Table of volume per atom, formation energy, density and maximum zone-centre phonon frequency without LO shift for crystals of four elements

For 9 crystals of four elements, we calculated the volume per atom, formation energy, density and maximum zone-centre phonon frequency without LO shift with rVV10, using the unnamed code, and collect the results in the following table.

```
crystal,volume per atom (Å³),formation energy (eV/atom),density (g/cm³),"max. phonon at Γ, no LO shift (cm⁻¹)"
MnZnBr2Cl2 (C2/m),24.5,-1.13,4.0,231.9
Al2B2AsN3 (Pmm2),14.4,-0.45,2.8,1104.7
GaAsP2S6 (R3),23.2,-0.29,2.9,510.1
GeBi2Te2Se2 (R3m),31.3,-0.26,6.9,177.9
AlB2SbN2 (Cm),16.2,-0.16,3.4,1150.2
GeBiSb3Te7 (P3m1),33.5,-0.14,6.4,156.5
Ga3GeBiTe7 (P3m1),30.1,-0.14,6.4,161.3
H7C14N2F (P-1),10.6,-0.08,1.5,3127.9
PdIClO8 (R3),14.8,0.00,4.0,1105.7
```

Looking down the table, one sees that the volume per atom mostly runs opposite to the maximum zone-centre phonon frequency without LO shift: crystals with a higher maximum zone-centre phonon frequency without LO shift usually have a smaller volume per atom. AlB2SbN2 is an exception to this trend: its maximum zone-centre phonon frequency without LO shift is higher than that of Al2B2AsN3 (1150.2 cm⁻¹ against 1104.7 cm⁻¹), yet its volume per atom is larger (16.2 Å³ against 14.4 Å³).

Calculations of this kind do not show whether all of these crystals can be made, and some of them exist only on paper.